# Crystals of space group Imm2 that contain germanium and their calculated formation energy, density and mean nearest-neighbour distance

VASP calculations at the PBEsol level were carried out for 8 crystals of space group Imm2 that contain germanium, and the resulting formation energy, density and mean nearest-neighbour distance are tabulated below. The mean atomic mass is not a result of the calculations but follows directly from the formula.

| crystal | mean atomic mass (u) | formation energy (eV/atom) | density (g/cm³) | mean nearest-neighbour distance (Å) |
|---|---|---|---|---|
| CoNi3Si3Ge | 49.0 | -0.486 | 7.024 | 2.334 |
| TaNbGe2BiSb | 125.0 | -0.218 | 10.753 | 2.758 |
| Zr3Ge3N8 | 43.1 | -0.740 | 5.898 | 1.965 |
| Si7Ge3C4 | 33.0 | 0.200 | 3.904 | 2.019 |
| HfTaGeO6 | 58.7 | -2.544 | 9.585 | 2.103 |
| Sc2GeTe2Se2 | 82.2 | -0.979 | 5.378 | 2.694 |
| VW3Si7Ge | 72.6 | -0.416 | 9.021 | 2.564 |
| NbSi2Ge2C | 51.1 | 0.244 | 4.839 | 2.165 |

Of all entries, the mean nearest-neighbour distance is largest for TaNbGe2BiSb (2.758 Å) and smallest for Zr3Ge3N8 (1.965 Å). Crystals with a larger mean nearest-neighbour distance tend to have a higher mean atomic mass as well. This tendency is not followed by CoNi3Si3Ge and HfTaGeO6. Although CoNi3Si3Ge has the larger mean nearest-neighbour distance (2.334 Å against 2.103 Å), its mean atomic mass is lower (49.0 u against 58.7 u).